The bulk modulus, volume per atom and Debye temperature of crystals that contain lutetium

This section records the bulk modulus, volume per atom and Debye temperature calculated for 7 crystals that contain lutetium. All values came from SevenNet-0 calculations carried out in SevenNet.

\begin{tabular}{lrrr}
\hline
crystal & bulk modulus (GPa) & volume per atom (Å³) & elastic Debye temperature (K) \\
\hline
LuSc7Te (P-6) & 63 & 24.98 & 200 \\
Lu2YBi3O9 (P31m) & 130 & 14.42 & 203 \\
LaLuCu2O4 (C2/m) & 103 & 16.45 & 261 \\
LuScAl2S6 (P2\_1/c) & 70 & 20.22 & 340 \\
LaLuYAlO6 (R3) & 145 & 13.59 & 414 \\
Lu2Zr2O7 (Fd-3m) & 174 & 13.00 & 473 \\
LuScSi2O7 (C2) & 149 & 12.24 & 533 \\
\hline
\end{tabular}

Of the crystals in the table, LuScSi2O7 had the highest Debye temperature, at 533 K, and LuSc7Te the lowest, at 200 K. A smaller volume per atom was usually found in the crystals whose Debye temperature was higher. Compared with Lu2YBi3O9, LuScAl2S6 had a higher Debye temperature, 340 K against 203 K, and yet a larger volume per atom, 20.22 Å³ against 14.42 Å³, contrary to the tendency.